For this table I ran VASP with mBJ on 15 point defects in crystals that contain silicon and took their maximum gap near the Fermi level and maximum atomic spin moment from the output. I should mention that the geometries were relaxed beforehand with r2SCAN.

```
crystal	crystal structure	defect	max. gap near the Fermi level (eV)	max. spin moment of an atom (μB)
Si3N4	P6_3/m	Ga-doped, cell of 28 atoms	4.980	0.40
Si5GeN8	I-4	10% In	3.660	0.12
Mg2TiSiO6	R3	Mg-on-Ti antisite, cell of 40 atoms	3.636	0.44
Si3GeO8	Cmmm	Bi-doped, cell of 24 atoms	3.453	0.21
BeSiN2	Pna2_1	N vacancy (site 2 of 2), cell of 31 atoms	3.059	0.20
SiCO4	I4_1md	25% Ga	2.699	0.39
Si2GeSnO8	P1	Al-doped, cell of 24 atoms	2.617	0.75
Si5SnN8	Pm	In-doped, cell of 28 atoms	2.320	0.56
TiSi4C5	Cm	P-doped, cell of 30 atoms	1.894	0.24
Zr3SiO8	Cmmm	Bi-doped, cell of 24 atoms	1.857	0.14
Si3Ge2SnN8	C2	In-doped, cell of 28 atoms	1.714	0.50
Si3Ge3N8	R3	Sb-doped, cell of 28 atoms	1.693	0.23
Ti5SiN8	I-4	Ga-doped, cell of 28 atoms	1.644	0.10
Si4GeSnC4	I-4	Ga-doped, cell of 40 atoms	1.173	0.16
Si	diamond	Co-doped, cell of 32 atoms	0.469	0.96
```

The maximum atomic spin moment ranges from 0.10 μB for Ga-doped Ti5SiN8 up to 0.96 μB for Co-doped Si. In this table, maximum atomic spin moment does not follow maximum gap near the Fermi level in any consistent direction.